### Table of mean nearest-neighbour distance and electron affinity for films that contain aluminium

This table holds calculated values, not measured ones: the mean nearest-neighbour distance and electron affinity of 15 films that contain aluminium, obtained with PBEsol in VASP 6.6.1.

| crystal | crystal structure | film | mean nearest-neighbour distance (Å) | electron affinity (eV) |
|---|---|---|---|---|
| AlAgO2(010) | Pna2_1 | 6.9 Å | 1.85 | 5.05 |
| ScAl3N4(11-20) | P3m1 | 4.8 Å | 1.86 | 2.89 |
| InAlN2(010) | Pmc2_1 | 11.5 Å | 1.94 | 4.23 |
| Al2PN(11-20) | P3m1 | 6.9 Å | 1.96 | 3.82 |
| Al2B3As5(11-20) | R3m | 5.4 Å | 2.08 | 4.47 |
| Sc3AlIn2N6(100) | C2/m | 9.5 Å | 2.13 | 3.63 |
| Al2Ga2P3Cl3(100) | C2 | 15.4 Å | 2.35 | 4.37 |
| AlInB2Sb4(010) | Cm | 10.1 Å | 2.38 | 4.45 |
| AlGa2As2P(11-20) | P3m1 | 7.9 Å | 2.39 | 4.20 |
| GaAlAs2(11-20) | R3m | 4.0 Å | 2.40 | 3.79 |
| Al3In2AsP4(100) | Imm2 | 6.0 Å | 2.40 | 4.96 |
| Al3Ga2SbAs4(11-20) | R3m | 6.1 Å | 2.47 | 5.02 |
| Al5Sb3P2(11-20) | – | 11 Å, P at the surface | 2.48 | 4.07 |
| Al3GaBiAs3(11-20) | R3m | 10.3 Å | 2.48 | 4.42 |
| AlIn5As6(010) | Cm | 19.1 Å | 2.56 | 4.39 |

In this table I see no clear relation between the mean nearest-neighbour distance and the electron affinity. A similar mean nearest-neighbour distance does not guarantee a similar electron affinity. AlAgO2(010) has 1.85 Å and ScAl3N4(11-20) has 1.86 Å, but their electron affinities are 5.05 eV and 2.89 eV. I find the largest electron affinity for AlAgO2(010), 5.05 eV, and the smallest for ScAl3N4(11-20), 2.89 eV.